For 9 crystals that contain sulfur, the net spin moments per atom are given in the following table. The values were obtained from calculations with PBEsol in GPAW. A different method, rev-vdW-DF2, had been used to relax the crystal structures before these calculations were made. No calculation is needed for the mean atomic mass, since it follows from the formula of each crystal.

| crystal | net moment per atom (μB) | mean atomic mass (u) |
|---|---|---|
| CrSBr (Pmmn) | 1.0 | 54.65 |
| MnGe3Se3S (Pm) | 0.6 | 67.73 |
| FeC2S2N2 (C2/m) | 0.6 | 24.57 |
| CrGaS2Br2 (Pmm2) | 0.5 | 57.61 |
| MnS2 (Pa-3) | 0.3 | 39.69 |
| MnNiP2S6 (C2) | 0.3 | 36.79 |
| HfVSe2S2 (P-3m1) | 0.2 | 75.25 |
| VMo3S8 (P-6m2) | 0.1 | 49.61 |
| MnBiSO2 (Pmm2) | 0.0 | 65.60 |

Of all crystals in the table, CrSBr has the largest net spin moment per atom, 1.0 μB, while MnBiSO2 has the smallest net spin moment per atom, 0.0 μB. From these values, no clear connection between mean atomic mass and net spin moment per atom can be drawn.